Crystals that contain tin: calculated Young's modulus, formation energy and bulk modulus

Here we look at 9 crystals that contain tin. Their Young's modulus, formation energy and bulk modulus, as listed below, are results of calculations with SevenNet-l3i5, performed in SevenNet 0.13.0.

```
crystal	Young's modulus (GPa)	formation energy (eV/atom)	bulk modulus (GPa)
Zr2GeSnO8 (Immm)	225	-2.422	191
Mg2ZrSnO6 (P4/mmm)	166	-1.953	159
BaRu2SnO6 (P4/mmm)	132	-1.260	168
Ag7AuSn (Imm2)	40	-0.021	86
Si4SnC5 (I-4)	304	-0.016	190
Ge13Sn (Cm)	63	0.007	57
Ge4Sn (I-4m2)	54	0.016	56
CuAgSn2 (Pmma)	31	0.021	63
GeSn (Pmma)	39	0.028	53
```

When we compare formation energy and bulk modulus, we find that they tend to move in opposite directions: a higher formation energy mostly goes with a lower bulk modulus. The trend does not hold for Si4SnC5 and Mg2ZrSnO6. Although the formation energy of Si4SnC5 is higher (-0.016 eV/atom compared with -1.953 eV/atom), its bulk modulus of 190 GPa is higher than the 159 GPa of Mg2ZrSnO6.

The formation energy ranges from -2.422 eV/atom for Zr2GeSnO8 to 0.028 eV/atom for GeSn. If we separate the 3 crystals that contain oxygen from the rest, we find an average formation energy of -1.878 eV/atom for this group and 0.006 eV/atom for the remaining crystals.